Using VASP 6.6.1 at the B3LYP level, we calculated the band gaps of 16 crystals of space group R3m. The table summarizes the results. Before the calculations, each crystal structure was relaxed with PBEsol. The mean atomic mass requires no calculation, as the formula determines it.

| crystal | band gap (eV) | mean atomic mass (u) |
|---|---|---|
| Li2IBr | 5.5 | 55.2 |
| Mg3AlGaO6 | 5.2 | 24.1 |
| MgTiO3 | 4.1 | 24.0 |
| CaTiO3 | 4.1 | 27.2 |
| ZnAlInO4 | 4.0 | 38.7 |
| Ge2SiN4 | 3.7 | 32.8 |
| TiSiC2 | 2.5 | 25.0 |
| Ag2IBr | 2.5 | 105.6 |
| AlB3P2N2 | 2.3 | 18.7 |
| Zn3Cd2Se2S3 | 2.2 | 67.5 |
| Al4SbAs2P | 1.7 | 51.3 |
| Al2SbAs | 1.6 | 62.7 |
| GePbTeSe | 1.3 | 121.6 |
| GePbSeS | 1.0 | 97.7 |
| Au2IBr | 0.7 | 150.2 |
| Cd2SnPb2Te5 | 0.4 | 139.6 |

With 5.5 eV, Li2IBr shows the largest band gap. Cd2SnPb2Te5 shows the smallest, with 0.4 eV. Crystals with a higher mean atomic mass tend to have a smaller band gap. The trend does not hold for Li2IBr and AlB3P2N2. Although the mean atomic mass of Li2IBr is higher (55.2 u versus 18.7 u), its band gap, 5.5 eV, is larger than that of AlB3P2N2, 2.3 eV. The mean band gap is 4.3 eV among the 4 crystals that contain oxygen and 2.1 eV among the others.